**Crystals that contain niobium: minimum optical phonon frequency and mean nearest-neighbour distance**

For 15 crystals that contain niobium, minimum optical phonon frequency and mean nearest-neighbour distance were calculated with SevenNet-l3i5 using SevenNet 0.13.0. The results are listed below.

```
crystal,min. optical phonon at Γ (cm⁻¹),mean nearest-neighbour distance (Å)
Li2NbAsO6 (R3),132.73,1.925
Nb4AsP3 (Pmm2),79.34,2.566
Ca2NbRuO6 (I4/m),-133.98,2.100
Li2NbBiO6 (R3),106.95,2.056
TaNbAl2O8 (I-4),152.22,1.835
NbVO5 (Pmn2_1),19.63,1.794
Sr2NbBiO6 (Pmm2),-89.74,2.111
Zr4NbN5 (R-3m),86.60,2.285
HfNbC2 (P-3m1),72.12,2.320
TaNb3O8 (P2/m),74.62,1.991
NbGaPb2O6 (P4/mmm),-157.21,2.143
NbSeF2 (P4/mmm),70.79,2.183
Zr7NbC4 (R3m),137.47,2.253
Nb3CN2 (P-6m2),131.83,2.257
LaNbO3 (cubic perovskite),-61.67,2.216
```

Across these crystals, mean nearest-neighbour distance and minimum optical phonon frequency vary without a clear connection. Minimum optical phonon frequency is highest for TaNbAl2O8 (152.22 cm⁻¹) and lowest for NbGaPb2O6 (−157.21 cm⁻¹). Mean minimum optical phonon frequency is 4.84 cm⁻¹ for the 9 crystals that contain oxygen and 96.36 cm⁻¹ for the rest.

The table lists imaginary phonon frequencies as negative values. Any such value indicates that the structure, as given, is not stable.